We begin with a table of 14 films with (001) faces that contain silicon and their surface energy and work function. The values come from calculations with r2SCAN, carried out in VASP.

```
crystal         crystal structure    film  surface energy (J/m²)  work function (eV)
NbIrSi(001)                  Pnma   7.3 Å                  2.927               4.468
Ni2SiGe(001)               P2_1/m  11.3 Å                  1.543               4.582
Ru2SiGe(001)                 P2_1   9.5 Å                  2.313               4.610
W3Mo2Si10(001)               Fmmm  11.3 Å                  2.271               4.149
TiIrSi2(001)               P2_1/m  18.1 Å                  1.873               4.988
HfNi2Si(001)                 Pmma   6.0 Å                  2.635               4.210
PtSi(001)                    Pnma   8.9 Å                  1.602               4.928
NiSi(001)                    Pnma  13.8 Å                  2.041               4.513
CrMoSi2(001)                 P2_1  14.1 Å                  2.278               3.986
Co2SiGe(001)                 P2_1   9.0 Å                  2.006               4.567
Ta3Si5Ge(001)                  C2  13.2 Å                  2.490               4.358
CoNiSi2(001)                 P2_1  13.3 Å                  1.369               4.829
TiSi2(001)                   Cmcm   3.6 Å                  1.782               4.393
CoPtSi2(001)                 P2_1   9.4 Å                  1.105               5.126
```

There is a tendency in the table for the surface energy to be lower where the work function is larger. Ru2SiGe(001) and TiSi2(001) are one example that goes against this tendency. Ru2SiGe(001) has the larger work function (4.610 eV against 4.393 eV), but its surface energy is higher: 2.313 J/m² against 1.782 J/m². A similar work function does not mean a similar surface energy. NbIrSi(001) (4.468 eV) and NiSi(001) (4.513 eV) show this, with surface energies of 2.927 J/m² and 2.041 J/m².